Band gaps of crystals that contain sulfur from calculation

Using VASP with MS2, we calculated the band gaps of 15 crystals that contain sulfur, and the results are collected in the table. All crystal structures had been relaxed with r2SCAN before these calculations. Unlike the other columns, the mean atomic mass comes directly from the formula, not from calculation.

| crystal | structure | band gap (eV) | mean atomic mass (u) |
|---|---|---|---|
| SnS2 | I-42d | 2.432 | 60.94 |
| SnSeS | C2 | 1.916 | 76.58 |
| Zn2Cd3Se2S3 | Cm | 1.382 | 72.21 |
| Zn6Te4SeS | C222 | 1.323 | 84.48 |
| Sc2GeS4 | Cccm | 1.159 | 41.54 |
| AgSbS3 | C2/m | 1.065 | 65.16 |
| MgPbSeS | P-6m2 | 0.871 | 85.63 |
| Cu2HgSiS4 | I-42m | 0.639 | 60.50 |
| Cu2HgSiSeS3 | Cm | 0.538 | 66.36 |
| Ge2Bi2Te4S | Cm | 0.474 | 122.85 |
| CuAgS | Cmcm | 0.342 | 67.83 |
| Cd2HgTeSeS | C2 | 0.262 | 110.67 |
| ZrSiS | P4/nmm | 0.000 | 50.46 |
| CdSn2Pb3S6 | Cmmm | 0.000 | 96.98 |
| Ta2S5 | Cmmm | 0.000 | 74.60 |

For SnS2 and Cu2HgSiS4, the mean atomic mass hardly differs (60.94 u against 60.50 u), while the band gap does (2.432 eV against 0.639 eV). Between mean atomic mass and band gap, the table shows no evident link.